Calculated values of the minimum direct gaps are reported for 8 crystals of three elements. Quantum ESPRESSO was used throughout, with PBE as the method. The atomic positions and cell parameters had been optimized with PBEsol before these calculations were performed. The mean atomic mass in the table is not a result of the calculations but follows directly from the chemical formula.

| crystal | structure | mean atomic mass (u) | minimum direct gap (eV) |
|---|---|---|---|
| HfSn3O8 | I-42m | 55.2 | 1.99 |
| Ba3GeSe4 | Pm-3m | 100.1 | 1.26 |
| NbCu3Te4 | P-43m | 99.2 | 1.37 |
| Sc2InN3 | P4/mmm | 41.1 | 0.36 |
| HfTiO4 | P2_1/m | 48.4 | 3.67 |
| CdPtF6 | R-3m | 52.7 | 2.60 |
| HfTiO4 | I-4m2 | 48.4 | 2.56 |
| TaNbN2 | Pc | 75.5 | 0.78 |

For the crystals in the table, the mean atomic mass gives no clear indication of the minimum direct gap. For the 3 crystals that contain oxygen, the minimum direct gap averages 2.74 eV, against 1.27 eV for all other entries. The minimum direct gap ranges from 0.36 eV for Sc2InN3 to 3.67 eV for HfTiO4 (P2_1/m).